This table holds calculated minimum direct gaps for 6 crystals that contain selenium. The calculations used PBEsol+D3(BJ) and were run in Quantum ESPRESSO. For the structures, I used the result of a relaxation with r2SCAN+D3(BJ) done before these runs. The mean atomic mass in the table is not a result of the calculations. It follows from the formula of each crystal.

```
crystal   structure  mean atomic mass (u)  minimum direct gap (eV)
GaInSe2         R3m                  85.6                    0.380
Sn2SeS3          Cm                  68.8                    1.180
Ga4Se3S          Cm                  68.5                    1.021
Sb2TeSe2       R-3m                 105.8                    0.313
SiSeS          P3m1                  46.4                    1.393
Sb2Te2Se        R3m                 115.5                    0.396
```

Where the minimum direct gap is larger, the mean atomic mass is mostly lower. The tendency does not hold for Sn2SeS3 and Ga4Se3S. With 1.180 eV against 1.021 eV, Sn2SeS3 has the larger minimum direct gap, but its mean atomic mass, 68.8 u, is higher than that of Ga4Se3S, 68.5 u. The minimum direct gap is largest for SiSeS (1.393 eV) and smallest for Sb2TeSe2 (0.313 eV).